For 8 crystals that contain vanadium, the net spin moment per atom, density of states near the Fermi level and degree of spin polarisation near the Fermi level were calculated with WC in Quantum ESPRESSO and are given below. Geometries were taken from a prior relaxation with PBE. The mean atomic mass follows directly from the composition and is not a calculated quantity.

| crystal | structure | net moment per atom (μB) | mean atomic mass (u) | DOS within 0.2 eV of the Fermi level (states/eV per atom) | degree of spin polarisation (%) |
|---|---|---|---|---|---|
| Li2VTe2 | P-4m2 | 0.60 | 64 | 0.518 | 100 |
| VO2 | rutile | 0.33 | 28 | 0.513 | 93 |
| VO2 | P4_2/mnm | 0.33 | 28 | 0.516 | 93 |
| TaV2MoO6 | R3 | 0.31 | 47 | 0.419 | 76 |
| TaVSe4 | Cmmm | 0.29 | 91 | 0.710 | 70 |
| VWN2 | P4/mmm | 0.23 | 66 | 0.719 | 22 |
| VAlBi | P3_112 | 0.21 | 96 | 0.638 | 31 |
| V6CoCu | P-6m2 | 0.12 | 54 | 1.530 | 3 |

Crystals with a larger net spin moment per atom tend to have a higher degree of spin polarisation near the Fermi level as well. Compare VWN2 and VAlBi: net spin moment per atom 0.23 μB and 0.21 μB, degree of spin polarisation near the Fermi level 22 % and 31 %. Despite the larger net spin moment per atom, VWN2 has the lower degree of spin polarisation near the Fermi level. In the table, V6CoCu has the smallest net spin moment per atom, 0.12 μB, and Li2VTe2 the largest, 0.60 μB.